Calculations with PBEsol, run in Quantum ESPRESSO 7.5, supplied the mean nearest-neighbour distance and density of the 20 crystals of three elements collected in the table below. Unlike the other columns, the mean atomic mass needs no calculation of this kind, since it comes straight from the formula.

\begin{tabular}{lrrr}
\hline
crystal & mean nearest-neighbour distance (Å) & mean atomic mass (u) & density (g/cm³) \\
\hline
Na4FeO3 (Cc) & 2.0718 & 24.5 & 2.743 \\
SrCa2S3 (P-3m1) & 2.8553 & 44.0 & 3.082 \\
Li2CrSe2 (P-4m2) & 2.5227 & 44.8 & 3.644 \\
Sr4TeS3 (Pm-3m) & 3.0789 & 71.8 & 4.084 \\
TiGeO3 (P4mm) & 1.9007 & 33.7 & 4.547 \\
Al3InSb4 (R3m) & 2.6774 & 85.4 & 4.665 \\
Ti2CN (R-3m) & 2.1225 & 30.4 & 5.272 \\
SrNb2C2 (P2/m) & 2.2080 & 59.5 & 5.812 \\
Mn3NiAs (P4/mmm) & 2.3595 & 59.7 & 5.879 \\
CrMoSi2 (P2\_1) & 2.3766 & 51.0 & 6.456 \\
ZrTiN2 (P4/nmm) & 2.1136 & 41.8 & 6.500 \\
VGeH (P-6m2) & 2.0733 & 41.5 & 6.739 \\
CdHgAs4 (F222) & 2.5339 & 102.1 & 6.780 \\
TiAlMo2 (P4/mmm) & 2.6261 & 66.7 & 7.204 \\
ZnPb3Te4 (R-3m) & 3.0852 & 149.7 & 8.193 \\
LaRu2Ge2 (I4/mmm) & 2.6024 & 97.3 & 8.821 \\
PtSnO4 (P2/m) & 2.0056 & 63.0 & 9.141 \\
Al4Rh3Ir (Im-3m) & 2.5785 & 76.1 & 9.577 \\
CuAgRu (I4mm) & 2.6101 & 90.8 & 10.948 \\
Mn3FeRu12 (Im-3m) & 2.6247 & 89.6 & 11.587 \\
\hline
\end{tabular}

In most cases, the crystals with the larger mean nearest-neighbour distance are also the ones with the higher mean atomic mass. The comparison between SrCa2S3 and CdHgAs4 breaks the pattern. The mean nearest-neighbour distance is 2.8553 Å for SrCa2S3 and 2.5339 Å for CdHgAs4, but the mean atomic mass of SrCa2S3, 44.0 u, is lower than the 102.1 u found for CdHgAs4. The largest mean nearest-neighbour distance in the table belongs to ZnPb3Te4, at 3.0852 Å, while TiGeO3 sits at the other end with 1.9007 Å.